# Values of outward shift of the neighbours and maximum shift of a host atom for zirconium vacancies

The table lists the outward shift of the neighbours and maximum shift of a host atom of 7 zirconium vacancies, calculated with PET-OMat-S in UPET.

```
crystal   crystal structure                                      defect  mean outward shift of neighbours (Å)  max. shift of a host atom (Å)
ZrRe2              P6_3/mmc                Zr vacancy, cell of 35 atoms                                −0.028                           0.13
Zr2Hf3N5               R-3m                Zr vacancy, cell of 29 atoms                                 0.049                           0.08
Zr4H7O                P-43m                Zr vacancy, cell of 23 atoms                                 0.057                           0.07
ZrN               NiAs type                Zr vacancy, cell of 35 atoms                                 0.114                           0.12
Zr3CN                   R3c                Zr vacancy, cell of 29 atoms                                 0.162                           0.26
ZrTiO4                 Pnc2                Zr vacancy, cell of 23 atoms                                 0.164                           0.37
Zr3HfO8                Pmm2  Zr vacancy (site 1 of 2), cell of 23 atoms                                 0.203                           0.31
```

Of the crystals listed, the Zr vacancy in Zr3HfO8 has the largest outward shift of the neighbours (0.203 Å) and the Zr vacancy in ZrRe2 the smallest (−0.028 Å). Crystals with a larger maximum shift of a host atom tend to have a larger outward shift of the neighbours. A deviation: the Zr vacancy in ZrRe2 has maximum shift of a host atom 0.13 Å and outward shift of the neighbours −0.028 Å, while the Zr vacancy in Zr4H7O has maximum shift of a host atom 0.07 Å and outward shift of the neighbours 0.057 Å. Although the maximum shift of a host atom of the Zr vacancy in ZrRe2 is larger, its outward shift of the neighbours is smaller.